Each row of the table is one of 11 crystals of space group Pmmm. The columns hold longitudinal speed of sound, transverse speed of sound, Young's modulus and bulk modulus, and these were computed in MACE 0.3.16 with MACE-MPA-0.

```
crystal      longitudinal speed of sound (km/s)  transverse speed of sound (km/s)  Young's modulus (GPa)  bulk modulus (GPa)
MnRu3                                      6.43                             3.728                 378.84                 249
Hf3NbN4                                    5.88                             3.048                 300.76                 273
KNaTaNbO6                                  7.48                             4.284                 254.77                 174
GeSnO4                                     7.13                             3.951                 250.92                 188
Fe6Co5Ni                                   6.35                             3.430                 248.39                 201
MnFe2Ni2Pt3                                4.76                             2.585                 230.59                 184
CoAgPtRu                                   4.76                             2.479                 213.66                 192
MnFePd5Pt                                  4.79                             2.494                 188.61                 169
Nb3Al5                                     6.86                             3.620                 179.29                 155
Mn2GaPt                                    4.44                             2.415                 163.49                 129
Mn2AlCu                                    5.76                             3.111                 159.90                 129
```

Most crystals with a higher bulk modulus also have a higher Young's modulus. This is a tendency, not a strict rule. The tendency does not hold everywhere. Take CoAgPtRu and KNaTaNbO6. The bulk modulus of CoAgPtRu is 192 GPa and that of KNaTaNbO6 is 174 GPa, so CoAgPtRu has the higher bulk modulus. Even so, the Young's modulus of CoAgPtRu is lower than that of KNaTaNbO6, 213.66 GPa compared with 254.77 GPa.